The table below lists the mean nearest-neighbour distance and layer spacing of 12 sheets that contain indium, as calculated with PBE+D3(BJ) in VASP.

```
crystal,form,mean nearest-neighbour distance (Å),layer spacing (Å)
ZnIn2S4,"turned 180°, S over Zn",2.438,12.3411
In2Te3,"parallel, Te over Te",2.932,10.7666
InSbTeSe2,"parallel, Te over Se",2.849,10.3829
ScInSe3,3 layers,2.596,9.6478
In2S3,"parallel, S over S",2.583,9.6265
GaInSe3,2 layers,2.509,9.5855
YInCl2,"turned 180°, Cl over In",2.748,9.0332
InTe,3 layers,2.825,8.7722
Ga2In2TeS3,2 layers,2.460,8.3321
GaIn3Se4,2 layers,2.588,8.2383
GaInO2,"turned 180°, O over O",2.043,7.3588
InP,2 layers,2.682,4.3256
```

- In these data, knowledge of the mean nearest-neighbour distance gives little indication of the layer spacing.
- A similar mean nearest-neighbour distance does not guarantee a similar layer spacing: ZnIn2S4 and Ga2In2TeS3, at 2.438 Å and 2.460 Å, have a layer spacing of 12.3411 Å and 8.3321 Å respectively.
- Within this set, the largest mean nearest-neighbour distance belongs to In2Te3 (2.932 Å), while the smallest mean nearest-neighbour distance is found for GaInO2 (2.043 Å).